Effective electron mass and effective hole mass of crystals with the half-Heusler structure

Calculations with MS2, performed in GPAW 26.7.0, provide the effective electron mass and effective hole mass of the 12 crystals with the half-Heusler structure gathered in the following table.

\begin{tabular}{lrr}
\hline
crystal & electron mass (mₑ) & hole mass (mₑ) \\
\hline
TaAlPt & 0.14 & 0.204 \\
TaInPt & 0.33 & 0.252 \\
TaGaPt & 0.19 & 0.254 \\
HfRhAs & 0.21 & 0.264 \\
ZrRhAs & 0.32 & 0.363 \\
HfPdGe & 0.61 & 0.453 \\
TaTlPt & 0.68 & 0.570 \\
TiRhAs & 0.62 & 0.580 \\
TiPdGe & 1.02 & 0.816 \\
TiNiSn & 0.69 & 0.874 \\
TaFeSb & 0.34 & 0.918 \\
NbFeSb & 0.33 & 0.926 \\
\hline
\end{tabular}

Of all entries, TiPdGe shows the largest effective electron mass and TaAlPt the smallest. On the whole, the effective hole mass is larger where the effective electron mass is larger, although the trend is not strict. Not every pair follows this pattern. Although TaTlPt has a larger effective electron mass than NbFeSb, 0.68 mₑ versus 0.33 mₑ, its effective hole mass of 0.570 mₑ is smaller than that of NbFeSb, which is 0.926 mₑ. The mean effective electron mass is 0.78 mₑ among the 3 crystals that contain titanium and 0.35 mₑ among the remaining ones.